We calculated density and volume per atom for 13 crystals of space group R32 with PBE, running the unnamed code. The values follow. Unlike the other columns, mean atomic mass is taken from the formula, not calculated.

```
crystal,density (g/cm³),mean atomic mass (u),volume per atom (Å³)
LiF,1.796,13.0,11.99
V3Al13,3.366,31.5,15.53
Ti5Si,4.533,44.6,16.33
W,16.023,183.8,19.05
Nb,7.265,92.9,21.24
Zr2S3,4.301,55.7,21.51
Si3Sn4,5.598,79.9,23.69
Mg3O2,1.438,21.0,24.22
ScNbTe3,5.506,104.1,31.40
CdSn2Te3,6.396,122.1,31.70
Sb,5.872,121.8,34.43
CsPbCl3,3.928,89.3,37.75
Y,3.849,88.9,38.36
```

Density ranges from 1.438 g/cm³ for Mg3O2 to 16.023 g/cm³ for W. A higher mean atomic mass tends to go with a higher density, though not without exceptions.

Y and Ti5Si go against this tendency. The mean atomic mass of Y is 88.9 u and that of Ti5Si is 44.6 u, but the density of Y, 3.849 g/cm³, is lower than that of Ti5Si, 4.533 g/cm³. Y is less dense than Ti5Si despite heavier atoms. Its atoms take up more room, at 38.36 Å³ against 16.33 Å³ per atom, and that accounts for the difference. PBE usually overestimates volumes slightly and therefore underestimates densities slightly.